The table lists the density, mean nearest-neighbour distance and formation energy of 10 crystals of space group R-3m, calculated with PET-OMat-S in UPET.

```
crystal    density (g/cm³)  mean nearest-neighbour distance (Å)  formation energy (eV/atom)
LaTlSe2                6.4                                 3.12                      -1.462
NaBiSe2                5.9                                 3.00                      -0.729
AgW                   14.5                                 2.80                       0.609
LaMg2Pd9               8.8                                 2.76                      -0.507
RhRu4                 12.2                                 2.66                       0.082
LaCu2Si                6.6                                 2.59                      -0.392
NiCu4                  9.0                                 2.52                       0.002
W2SiC                 13.0                                 2.27                       0.104
ScAl2GaN4              4.9                                 2.10                      -1.081
Nb3Al4C6               5.1                                 2.08                      -0.270
```

For the majority of entries, a higher formation energy is accompanied by a higher density. Comparing Nb3Al4C6 with LaTlSe2 gives a counterexample. The formation energy of Nb3Al4C6 (-0.270 eV/atom) exceeds that of LaTlSe2 (-1.462 eV/atom), while the density of Nb3Al4C6 (5.1 g/cm³) is lower than that of LaTlSe2 (6.4 g/cm³).